Using VASP, the Poisson's ratio, transverse speed of sound, Young's modulus and longitudinal speed of sound of the 11 crystals of two elements collected in this table were computed with r2SCAN+D4.

```
crystal	structure	Poisson's ratio	transverse speed of sound (km/s)	Young's modulus (GPa)	longitudinal speed of sound (km/s)
BN	zinc blende	0.12	10.753	909	16.3
BeSe	zinc blende	0.22	3.655	139	6.1
Al2Au	antifluorite	0.33	2.433	123	4.9
LaSb	rock salt	0.25	2.322	84	4.0
GaSb	zinc blende	0.25	2.389	80	4.2
LaBi	rock salt	0.26	1.953	76	3.4
ZnSe	zinc blende	0.32	2.278	73	4.4
ZnTe	zinc blende	0.30	2.019	60	3.8
GaBi	zinc blende	0.27	1.787	60	3.2
CaTl	CsCl type	0.28	1.665	50	3.0
Ga2Au	antifluorite	0.46	0.896	23	3.2
```

In most cases, a higher Young's modulus goes together with a higher transverse speed of sound. Compared with GaSb, LaSb has a higher Young's modulus (84 GPa vs. 80 GPa) and still a lower transverse speed of sound (2.322 km/s vs. 2.389 km/s), contrary to the trend. Of all entries, Ga2Au has the lowest Young's modulus at 23 GPa, whereas BN reaches 909 GPa, the highest Young's modulus listed.